Calculated effective hole mass, effective electron mass and minimum direct gap for crystals that contain tantalum

For 8 crystals that contain tantalum, the table reports the effective hole mass, effective electron mass and minimum direct gap. These are calculated values: GPAW was used with r2SCAN throughout.

```
crystal	hole mass (mₑ)	electron mass (mₑ)	minimum direct gap (eV)
TaN (I4_1md)	0.2	0.476	1.0
TaCuN2 (R-3m)	0.4	0.347	1.0
Na2TaNbS6 (R3)	1.0	0.550	1.3
LuTa2AlO8 (P2)	1.7	2.456	4.4
Na2TaO3 (C2/m)	1.8	2.193	1.2
LaTaO4 (P2/c)	1.9	1.634	4.7
ScTa2AlO8 (P2)	1.9	1.849	4.3
TaVO5 (Pmm2)	2.5	2.222	1.5
```

There is a tendency, with some exceptions, for the effective hole mass to be larger in crystals where the effective electron mass is larger. Compare LuTa2AlO8 with LaTaO4. Although LuTa2AlO8 has the larger effective electron mass (2.456 mₑ, against 1.634 mₑ for LaTaO4), its effective hole mass of 1.7 mₑ is smaller than the 1.9 mₑ of LaTaO4.

The mean effective electron mass is 2.071 mₑ for the 5 crystals that contain oxygen and 0.458 mₑ for all the others. LuTa2AlO8 has the largest effective electron mass in this set, 2.456 mₑ, while TaCuN2 has the smallest, 0.347 mₑ.